For this exercise we calculated the minimum direct gap, volume per atom and density of 11 crystals that contain bismuth with PBEsol, using VASP, and collected the results in the table. The mean atomic mass is included for comparison. It is taken from the formula and does not depend on the calculations.

```
crystal     structure  mean atomic mass (u)  minimum direct gap (eV)  volume per atom (Å³)  density (g/cm³)
Ag2BiS3        P2_1/c                  86.8                    0.414                23.305             6.19
Ba2TaBiSe6      Fm-3m                 113.8                    0.537                29.771             6.35
LiBiO3           C2/m                  52.8                    1.223                13.620             6.44
NbSn2BiO6        Pmm2                  63.5                    1.735                16.291             6.48
BaSrScBiO6         R3                  57.5                    1.992                14.192             6.73
LaSc2BiO6      P4/mmm                  53.4                    1.913                13.078             6.78
ScBiO3           P4mm                  60.4                    2.241                14.247             7.04
NaHfTiBiO6      F-43m                  55.4                    1.316                12.408             7.42
InBiO3            R32                  74.4                    1.671                14.634             8.44
Bi2O3            Fdd2                  93.2                    1.921                16.451             9.41
TaBiO4           C2/c                  75.7                    3.126                13.068             9.61
```

No crystal in the table exceeds Ba2TaBiSe6 in volume per atom (29.771 Å³), and none falls below NaHfTiBiO6 (12.408 Å³). Crystals with a larger volume per atom mostly have a higher mean atomic mass as well, although this is a tendency rather than a strict rule. A counterexample is found in BaSrScBiO6 and TaBiO4: 14.192 Å³ against 13.068 Å³ in volume per atom, so BaSrScBiO6 has the larger volume per atom, but 57.5 u against 75.7 u in mean atomic mass, so its mean atomic mass is lower. Another case that goes against the trend involves LiBiO3 and NaHfTiBiO6. Although the volume per atom of LiBiO3 (13.620 Å³) is larger than that of NaHfTiBiO6 (12.408 Å³), the mean atomic mass of LiBiO3 (52.8 u) is lower than that of NaHfTiBiO6 (55.4 u).